Values of elastic constant C13 and Debye temperature for crystals of two elements

Calculations with PBE in VASP 6.6.1 gave elastic constant C13 and Debye temperature for 7 crystals of two elements. The table collects the results.

```
crystal         C13 (GPa)  elastic Debye temperature (K)
SiSe2 (I-42d)       17.93                            213
Ta2Cu (P4/mmm)     125.18                            245
TiO2 (P6_222)       68.49                            316
CuRu3 (P-6m2)      135.36                            463
MoC (WC type)      163.16                            804
MnB2 (P6/mmm)      119.01                            936
SiC (R-3m)          42.83                           1077
```

Of the crystals in the table, SiC has the highest Debye temperature, at 1077 K. The lowest Debye temperature belongs to SiSe2, at 213 K. The Debye temperature does not follow the elastic constant C13 in any clear way here.